# Crystals that contain niobium: longitudinal speed of sound, bulk modulus and elastic constant C11

The longitudinal speed of sound, bulk modulus and elastic constant C11 given here for 11 crystals that contain niobium were calculated, with MACE-MPA-0 as the method and MACE 0.3.16 as the code.

```
crystal            structure  longitudinal speed of sound (km/s)  bulk modulus (GPa)  C11 (GPa)
Nb2NiIrSi2              R-3m                                4.77              134.45        173
ZrNbPb2O6               P4/m                                5.13              146.89        194
Nb2FeRu               P4/mmm                                5.28              201.35        238
TaNb2P3                P-3m1                                5.63              157.94        255
TaNbAg2O6                R-3                                5.76              164.19        267
LaNbC2                P4/mmm                                6.43              173.99        285
Ba2SrNb3O9             P-3m1                                6.44              160.11        252
NbVSiC                   R3m                                6.71              175.51        263
NbS                   I4_1md                                7.72              281.63        423
CaNbO3      cubic perovskite                                7.82              191.47        376
Na2NbSbO6             P4/mmm                                8.00              164.70        354
```

As a rule, the elastic constant C11 tends to be higher where the bulk modulus is higher. Compare Nb2FeRu and TaNbAg2O6: Nb2FeRu has a higher bulk modulus, 201.35 GPa against 164.19 GPa, and still its elastic constant C11 of 238 GPa is lower than the 267 GPa of TaNbAg2O6. The bulk modulus ranges from 134.45 GPa for Nb2NiIrSi2 to 281.63 GPa for NbS.